Lattice parameter b, volume per atom and formation energy across crystals of space group P2/m that contain sulfur

Below are 9 crystals of space group P2/m that contain sulfur with their lattice parameter b, volume per atom and formation energy, calculated with PBE+D3(BJ) using VASP 6.6.1.

| crystal | b (Å) | volume per atom (Å³) | formation energy (eV/atom) |
|---|---|---|---|
| Sn2Te3S | 4.1111 | 28.20 | -0.1871 |
| Pt3SnSe6S2 | 3.7319 | 20.77 | -0.3930 |
| NbPt3Se2S6 | 3.5655 | 18.75 | -0.5266 |
| TaPt3Se2S6 | 3.5621 | 18.92 | -0.5376 |
| TiPtS4 | 3.4798 | 18.17 | -0.8475 |
| ZrPtS4 | 3.6086 | 19.68 | -0.9604 |
| HfPtS4 | 3.5888 | 19.74 | -0.9874 |
| Hf3SnS8 | 3.6125 | 21.92 | -1.3768 |
| ZrTi3S8 | 3.4352 | 18.92 | -1.4532 |

By lattice parameter b, Sn2Te3S comes out on top with 4.1111 Å and ZrTi3S8 at the bottom with 3.4352 Å. Ordering the crystals by rising lattice parameter b puts them roughly in order of rising volume per atom too.

Compare NbPt3Se2S6 and ZrTi3S8. The lattice parameter b is 3.5655 Å for NbPt3Se2S6 and 3.4352 Å for ZrTi3S8, so NbPt3Se2S6 has the larger lattice parameter b. Still, its volume per atom of 18.75 Å³ is smaller than the 18.92 Å³ of ZrTi3S8. In the series TiPtS4 3.4798 Å, ZrPtS4 3.6086 Å, HfPtS4 3.5888 Å, one element moves down its group, but the lattice parameter b neither rises nor falls throughout. In the table, 3 crystals contain tin. Their mean lattice parameter b is 3.8185 Å, compared with 3.5400 Å for the rest.